### Point defects in crystals that contain lithium: defect formation energy and maximum atomic spin moment

Here are the defect formation energy and maximum atomic spin moment of 10 point defects in crystals that contain lithium, as obtained from LDA calculations with Quantum ESPRESSO.

| crystal | crystal structure | defect | defect formation energy (eV) | max. spin moment of an atom (μB) |
|---|---|---|---|---|
| LiNbO3 | R3c | F interstitial, cell of 41 atoms | 0.2 | 0.4 |
| Li6FeNiN4 | I222 | Li vacancy (next to 4 N), cell of 23 atoms | 1.2 | 1.2 |
| LiGaO2 | R-3m | Li-on-Ga antisite, cell of 28 atoms | 4.1 | 0.2 |
| LiLa4CuO8 | Cmmm | F interstitial, cell of 29 atoms | -1.5 | 0.1 |
| Li2TaSbO6 | R3 | Li vacancy (site 1 of 2), cell of 39 atoms | 5.5 | 0.1 |
| LiAlO2 | R-3m | F interstitial, cell of 29 atoms | 2.3 | 0.4 |
| LiAsO3 | R-3 | Li vacancy, cell of 39 atoms | 6.0 | 0.1 |
| KLiMnO2 | C2/m | O vacancy (5-fold site), cell of 29 atoms | 5.8 | 3.6 |
| Li2TaNbO6 | R3 | Nb vacancy, cell of 39 atoms | 18.8 | 0.8 |
| Li3FeF6 | P-31m | Li vacancy (site 1 of 2), cell of 29 atoms | 5.3 | 3.5 |

In this table the maximum atomic spin moment and the defect formation energy show no clear relation. The defects are neutral, and their energies are for atoms exchanged with the pure elements.